**Calculated elastic constant C13 and density of states near the Fermi level of crystals of space group P4/mmm**

The table lists the elastic constant C13 and density of states near the Fermi level of 12 crystals of space group P4/mmm, calculated with PBE in VASP.

| crystal | C13 (GPa) | DOS within 0.2 eV of the Fermi level (states/eV per atom) |
|---|---|---|
| Al5Ni2Cu3 | 122 | 0.225 |
| AlSnAsSe | 21 | 0.263 |
| NaInSe | −2 | 0.340 |
| InCu | 66 | 0.355 |
| CuSn | 73 | 0.394 |
| GaCd2Ni3 | 108 | 0.527 |
| HfVCN | 111 | 0.659 |
| HfVN2 | 84 | 0.706 |
| NbCu | 128 | 0.866 |
| AlCo2Ir | 196 | 0.934 |
| NbCoRu2 | 213 | 1.156 |
| NiAu2Pd | 155 | 1.157 |

- The density of states near the Fermi level ranges from 0.225 states/eV per atom for Al5Ni2Cu3 to 1.157 states/eV per atom for NiAu2Pd.
- As a rule, where the density of states near the Fermi level is higher, the elastic constant C13 is higher too.
- CuSn and Al5Ni2Cu3 run against this: CuSn has the higher density of states near the Fermi level (0.394 states/eV per atom against 0.225 states/eV per atom), yet its elastic constant C13 is lower (73 GPa against 122 GPa).